The table below lists the outward shift of the neighbours, density of states near the Fermi level, defect formation energy and maximum shift of a host atom of 6 point defects in crystals that contain rhenium. All values were calculated with PBE in the unnamed plane-wave code.

```
crystal    crystal structure                                               defect  mean outward shift of neighbours (Å)  DOS within 0.4 eV of the Fermi level (states/eV per atom)  defect formation energy (eV)  max. shift of a host atom (Å)
Re7B3                 P6_3mc           Re vacancy (site 1 of 3), cell of 39 atoms                                 -0.15                                                        0.5                          1.52                            0.1
TiReSi                 P-62m                         Ti vacancy, cell of 26 atoms                                 -0.04                                                        0.5                          4.47                            0.2
ReMoTe2S2               Imm2  S vacancy (next to 1 Mo and 2 Re), cell of 23 atoms                                 -0.03                                                        0.5                          3.64                            0.1
Mn5Pt2Re              P4/mmm         Pt vacancy (next to 12 Mn), cell of 31 atoms                                 -0.02                                                        0.9                          3.58                            0.1
Re2C                P6_3/mmc                          C vacancy, cell of 23 atoms                                  0.00                                                        0.4                          1.71                            0.0
NbReSi                 P-62m    Re-on-Si antisite (6-fold site), cell of 27 atoms                                  0.13                                                        0.6                          2.69                            0.2
```

Looking at the outward shift of the neighbours column, the largest value is 0.13 Å for the Re-on-Si antisite in NbReSi and the smallest is -0.15 Å for the Re vacancy in Re7B3. In this table there is no clear relation between the density of states near the Fermi level and the outward shift of the neighbours. The defect energies given here are for neutral defects, with atoms exchanged with the pure elements.